Listed here are the lattice parameter a, formation energy and density of 9 crystals of space group P3m1 that contain carbon, as obtained from r2SCAN calculations run in the unnamed plane-wave code. The mean atomic mass is given by the formula of each crystal and was not computed.

```
crystal,mean atomic mass (u),a (Å),formation energy (eV/atom),density (g/cm³)
NbV2BC2,38.27,3.053,-0.5358,6.351
Ta3NbC2,109.96,3.116,-0.7049,13.154
Ta2Nb3MoC6,67.39,3.153,-0.5800,10.123
HfNb2CN2,67.39,3.168,-1.2019,9.955
HfNbWC3,81.88,3.177,-0.5756,12.051
TaWSiC,101.22,2.990,-0.1531,12.804
TiAl2W3C2,84.67,2.998,-0.2697,10.630
NbCr2CN2,39.49,2.793,-0.4345,7.206
WMoSi2C4,48.00,3.097,0.1270,6.941
```

The lattice parameter a ranges from 2.793 Å for NbCr2CN2 to 3.177 Å for HfNbWC3. As a rule, the lattice parameter a is smaller where the formation energy is higher, though the rule is not strict. The tendency does not hold for WMoSi2C4 and NbCr2CN2. With 0.1270 eV/atom against -0.4345 eV/atom, WMoSi2C4 has the higher formation energy, but with 3.097 Å against 2.793 Å, its lattice parameter a is larger. HfNbWC3 and Ta3NbC2 form a further exception. Of the two, HfNbWC3 has the higher formation energy, -0.5756 eV/atom versus -0.7049 eV/atom for Ta3NbC2. Its lattice parameter a, however, is larger: 3.177 Å for HfNbWC3 and 3.116 Å for Ta3NbC2.